Results for films that contain magnesium: surface energy and mean nearest-neighbour distance

Below are calculated values of surface energy and mean nearest-neighbour distance for 13 films that contain magnesium. All calculations used SevenNet-l3i5 in SevenNet.

| crystal | crystal structure | film | surface energy (J/m²) | mean nearest-neighbour distance (Å) |
|---|---|---|---|---|
| Mg2Sn(111) | antifluorite | 11.7 Å | 0.361 | 2.905 |
| MgHg2Te3(100) | I-4m2 | 9.2 Å | 0.139 | 2.795 |
| MgTe(10-10) | P6_3mc | 4.0 Å | 0.219 | 2.733 |
| MgSnPb4S6(110) | P2/m | 3.6 Å | 0.387 | 2.614 |
| Mg2SeS(11-20) | P3m1 | 10.3 Å | 0.496 | 2.467 |
| MgZnSe2(10-10) | P6_3mc | 10.6 Å | 0.465 | 2.462 |
| SrMgF4(010) | Cmc2_1 | 22.1 Å | 0.388 | 2.072 |
| MgSnN2(11-20) | R3m | 5.1 Å | 1.318 | 2.018 |
| NaMgF3(100) | Pnma | 5.5 Å | 0.554 | 2.009 |
| Sr2MgWO6(100) | I4/m | 5.6 Å | 1.027 | 1.980 |
| MgZnCdO3(11-20) | P3m1 | 4.7 Å | 1.198 | 1.950 |
| MgB2(10-11) | P6/mmm | 6.3 Å | 1.641 | 1.912 |
| MgTa2O6(001) | P4_2/mnm | 4.6 Å | 2.410 | 1.862 |

Most crystals with a larger mean nearest-neighbour distance show a lower surface energy. One exception is Mg2SeS(11-20) against SrMgF4(010): Mg2SeS(11-20) has the larger mean nearest-neighbour distance (2.467 Å against 2.072 Å), yet its surface energy is higher (0.496 J/m² against 0.388 J/m²). The comparison of MgSnN2(11-20) with Sr2MgWO6(100) gives another exception. The values of mean nearest-neighbour distance are 2.018 Å for MgSnN2(11-20) and 1.980 Å for Sr2MgWO6(100), and those of surface energy are 1.318 J/m² and 1.027 J/m². The mean nearest-neighbour distance of MgSnN2(11-20) is thus larger, while its surface energy is higher. The extremes of mean nearest-neighbour distance are 2.905 Å for Mg2Sn(111) and 1.862 Å for MgTa2O6(001).